Films with (110) faces that contain iridium and their surface energy, mean nearest-neighbour distance and density of states near the Fermi level

We look at the surface energy, mean nearest-neighbour distance and density of states near the Fermi level of 10 films with (110) faces that contain iridium. The numbers are calculated, not measured. The method is PBEsol, and the program is GPAW 26.7.0.

| crystal | crystal structure | film | surface energy (J/m²) | mean nearest-neighbour distance (Å) | DOS within 0.2 eV of the Fermi level (states/eV per atom) |
|---|---|---|---|---|---|
| AlIr(110) | CsCl type | 8.5 Å | 2.2 | 2.54 | 0.41 |
| AlGaIrRu(110) | P4mm | 8.5 Å | 2.2 | 2.55 | 0.75 |
| IrO2(110) | Pa-3 | 6.9 Å | 2.2 | 1.93 | 0.60 |
| Mn2AuIr(110) | P4/mmm | 5.9 Å | 2.1 | 2.63 | 1.08 |
| LiBeCuIr(110) | F-43m | 7.8 Å | 1.5 | 2.33 | 0.29 |
| Ta2NbIr(110) | Heusler | 9.0 Å | 2.8 | 2.69 | 0.78 |
| Ir(110) | fcc | 16.3 Å | 3.3 | 2.65 | 1.14 |
| LiGa2Ir(110) | Heusler | 10.6 Å | 1.2 | 2.56 | 0.40 |
| CuIr(110) | P4/mmm | 7.5 Å | 2.5 | 2.58 | 1.68 |
| IrRu(110) | P4/mmm | 11.4 Å | 3.5 | 2.61 | 1.18 |

The surface energy and the density of states near the Fermi level tend to go together. A higher surface energy mostly comes with a higher density of states near the Fermi level. One exception is AlIr(110) against Mn2AuIr(110). AlIr(110) has the higher surface energy (2.2 J/m² against 2.1 J/m²). Yet its density of states near the Fermi level is lower: 0.41 states/eV per atom against 1.08 states/eV per atom. Of all crystals in the table, CuIr(110) has the highest density of states near the Fermi level, at 1.68 states/eV per atom. The lowest density of states near the Fermi level belongs to LiBeCuIr(110), at 0.29 states/eV per atom.